# Computed density, formation energy and lattice parameter a for a set of crystals with the fluorite structure

We calculated the density, formation energy and lattice parameter a of 17 crystals with the fluorite structure with PBEsol as implemented in the unnamed code, and the values are collected in the table.

```
crystal	density (g/cm³)	formation energy (eV/atom)	a (Å)
HgSn2	8.6	0.07	6.96
GaIn2	6.6	0.05	6.69
CaCl2	2.5	-2.44	6.63
ZrSe2	6.0	-1.05	6.51
HfSi2	6.6	0.21	6.18
VCl2	3.6	-0.77	6.10
TiSi2	3.4	0.09	5.88
WSi2	8.0	0.48	5.84
CrSi2	4.1	0.15	5.60
CaF2	3.3	-3.96	5.42
CaH2	1.8	-0.58	5.36
SnO2	7.6	-1.51	5.08
ZrO2	6.3	-3.48	5.06
HfO2	10.9	-3.49	5.04
NbO2	6.9	-2.41	4.95
RuO2	8.1	-0.94	4.77
VH2	4.9	-0.31	4.16
```

With 10.9 g/cm³, HfO2 showed the highest density of all entries. At the other end, the density of CaH2 was 1.8 g/cm³. In this set of crystals, the lattice parameter a varied without any apparent dependence on the density. The 3 crystals that contain calcium had a mean density of 2.5 g/cm³, compared with 6.5 g/cm³ for the remainder.